## Results for films with (10-10) faces: net spin moment per atom and work function

Below are 6 films with (10-10) faces with their net spin moment per atom and work function. All values were calculated with PBEsol using CP2K. The structures used here come from an earlier relaxation with PBE.

| crystal | crystal structure | film | net moment per atom (μB) | work function (eV) |
|---|---|---|---|---|
| Cr3GeSb2(10-10) | – | 10 Å, Ge at the surface | 1.436 | 4.4 |
| Cr3Sb2P(10-10) | – | 10 Å, P at the surface | 1.503 | 4.5 |
| Cr3Sb2As(10-10) | – | 10 Å, As at the surface | 1.506 | 4.8 |
| CrSb(10-10) | – | 10 Å, Sb at the surface | 1.511 | 4.8 |
| CrTe(10-10) | NiAs type | 7.1 Å | 1.994 | 4.5 |
| Fe2Ni(10-10) | P-3m1 | 3.5 Å | 2.267 | 3.9 |

At 2.267 μB, the net spin moment per atom of Fe2Ni(10-10) is the largest net spin moment per atom here. The smallest net spin moment per atom is that of Cr3GeSb2(10-10), at 1.436 μB. For this set, the work function and the net spin moment per atom look largely unrelated.